Defect formation energy and maximum shift of a host atom for a set of point defects in crystals that contain nitrogen

For this exercise I calculated the defect formation energy and maximum shift of a host atom of 11 point defects in crystals that contain nitrogen with MACE-MPA-0, running MACE, and collected the results in the table below.

```json
[
  {"crystal": "SiGe4SnN8", "crystal structure": "R3m", "defect": "Si-on-Ge antisite (6-fold site), cell of 28 atoms", "defect formation energy (eV)": -2.1, "max. shift of a host atom (Å)": 0.080},
  {"crystal": "ScAl2N3", "crystal structure": "Immm", "defect": "Sc-on-Al antisite, cell of 30 atoms", "defect formation energy (eV)": -1.2, "max. shift of a host atom (Å)": 0.100},
  {"crystal": "HfTiCN", "crystal structure": "R3m", "defect": "O interstitial, cell of 29 atoms", "defect formation energy (eV)": 0.4, "max. shift of a host atom (Å)": 0.306},
  {"crystal": "Ge3Sn3N8", "crystal structure": "R-3m", "defect": "Sn-on-Ge antisite, cell of 28 atoms", "defect formation energy (eV)": 0.5, "max. shift of a host atom (Å)": 0.105},
  {"crystal": "Mg3BN3", "crystal structure": "P4/mmm", "defect": "B interstitial, cell of 57 atoms", "defect formation energy (eV)": 0.9, "max. shift of a host atom (Å)": 0.729},
  {"crystal": "Sc4AlN5", "crystal structure": "R-3m", "defect": "O interstitial, cell of 41 atoms", "defect formation energy (eV)": 0.9, "max. shift of a host atom (Å)": 0.574},
  {"crystal": "InAlN2", "crystal structure": "Cm", "defect": "N vacancy (site 1 of 6), cell of 35 atoms", "defect formation energy (eV)": 1.3, "max. shift of a host atom (Å)": 0.663},
  {"crystal": "Zr2Hf2TiN5", "crystal structure": "C2/m", "defect": "N vacancy (next to 2 Hf, 1 Ti and 3 Zr), cell of 29 atoms", "defect formation energy (eV)": 3.1, "max. shift of a host atom (Å)": 0.075},
  {"crystal": "MgGeN2", "crystal structure": "R3m", "defect": "Ge interstitial, cell of 29 atoms", "defect formation energy (eV)": 3.7, "max. shift of a host atom (Å)": 1.603},
  {"crystal": "AlN", "crystal structure": "rock salt", "defect": "N vacancy, +0.8% biaxial strain in the (111) plane, cell of 31 atoms", "defect formation energy (eV)": 5.3, "max. shift of a host atom (Å)": 0.041},
  {"crystal": "AlGa5N6", "crystal structure": "P31m", "defect": "Ga vacancy (site 1 of 2), cell of 35 atoms", "defect formation energy (eV)": 6.3, "max. shift of a host atom (Å)": 0.206}
]
```

The maximum shift of a host atom and defect formation energy columns show no clear relation to each other. I treat the defects as neutral and take the pure elements as the source and sink for exchanged atoms.